Computed density, volume per atom and band gap for crystals that contain oxygen

This table gives calculated density, volume per atom and band gap for 9 crystals that contain oxygen. The calculations used LDA and were run in the unnamed plane-wave code. The mean atomic mass comes straight from the formula, not from the calculations.

\begin{tabular}{lrrrrr}
\hline
crystal & structure & mean atomic mass (u) & density (g/cm³) & volume per atom (Å³) & band gap (eV) \\
\hline
AlO & zinc blende & 21.49 & 3.24 & 11.0 & 0.0 \\
CuSiO3 & Pmn2\_1 & 27.93 & 4.02 & 11.5 & 0.0 \\
SrCaZrTiO6 & P-42\_1m & 36.28 & 5.03 & 12.0 & 2.1 \\
ScAlGa2O6 & R3 & 30.74 & 5.32 & 9.6 & 4.0 \\
ScAlGaInO6 & Cm & 35.25 & 5.52 & 10.6 & 2.6 \\
VO & I-4m2 & 33.47 & 5.60 & 9.9 & 0.0 \\
CaMgCo4O8 & Amm2 & 30.58 & 5.90 & 8.6 & 0.2 \\
Mn2SeO & I-4m2 & 51.21 & 6.99 & 12.2 & 0.0 \\
TaAlO4 & Pc & 45.32 & 7.95 & 9.5 & 3.2 \\
\hline
\end{tabular}

Crystals with a higher mean atomic mass tend to have a higher density as well. SrCaZrTiO6 and CaMgCo4O8 go against this. SrCaZrTiO6 has the higher mean atomic mass (36.28 u against 30.58 u), yet its density is lower (5.03 g/cm³ against 5.90 g/cm³). SrCaZrTiO6 has heavier atoms than CaMgCo4O8, yet it is less dense. Its atoms just take up more space: 12.0 Å³ each for SrCaZrTiO6, 8.6 Å³ for CaMgCo4O8. Of all entries, TaAlO4 has the highest density (7.95 g/cm³) and AlO the lowest density (3.24 g/cm³).